# Results for crystals that contain platinum: formation energy, Fermi velocity and volume per atom

We calculate the formation energy, Fermi velocity and volume per atom of 10 crystals that contain platinum with PW91, using SIESTA 5.4.2, and collect the values in the table below.

```
crystal,structure,formation energy (eV/atom),mean Fermi velocity (×10⁵ m/s),volume per atom (Å³)
CuPt,Cmmm,-0.10,7.45,14.22
ZnCdPt2,P4/mmm,-0.45,10.72,16.07
AlNiCuPt,F-43m,-0.44,6.36,13.24
Cu2PtW,P4/mmm,0.33,2.78,14.19
Ta2PtW,P4/mmm,-0.29,3.89,16.99
Al2Pt,antifluorite,-0.87,9.90,17.82
CuPt,R-3m,-0.16,7.59,14.04
CuPt,WC type,-0.14,7.47,14.09
HgPtAs2,R3m,0.14,5.97,25.56
Al2PtRh,C2/m,-0.77,5.09,14.87
```

In this table, the volume per atom and the formation energy show no clear relation.